The formation energies given below for 16 crystals of space group P4/mmm were obtained from RPA@r2SCAN calculations performed with VASP. The structures employed here were taken from earlier relaxations performed with r2SCAN. The mean atomic mass requires no calculation, being determined by the composition of each crystal.

```
crystal  formation energy (eV/atom)  mean atomic mass (u)
TaPd                         -0.305                   144
AlNi2Cu                      -0.353                    52
TiAl                         -0.412                    37
FeRuSi4                      -0.261                    45
Rh2WMo                       -0.163                   121
AlNiCu2                      -0.257                    53
CdCoO2                       -0.986                    51
Al2Ru                        -0.502                    52
CaMnO2                       -2.450                    32
ZnCuO2                       -1.081                    40
Pt2SeS                        0.022                   125
In2SeS                       -0.522                    85
In2AsP                       -0.057                    84
CaCdO2                       -2.268                    46
SrCaO2                       -3.086                    40
CdGeSe2                      -0.359                    86
```

As a rule, though not in every case, the mean atomic mass is higher for crystals whose formation energy is higher. A comparison of FeRuSi4 and In2SeS runs against this tendency. FeRuSi4 has the higher formation energy of the two (-0.261 eV/atom against -0.522 eV/atom), while its mean atomic mass (45 u) is lower than that of In2SeS (85 u). The 3 crystals that contain calcium have a mean formation energy of -2.601 eV/atom, compared with -0.403 eV/atom for the remainder.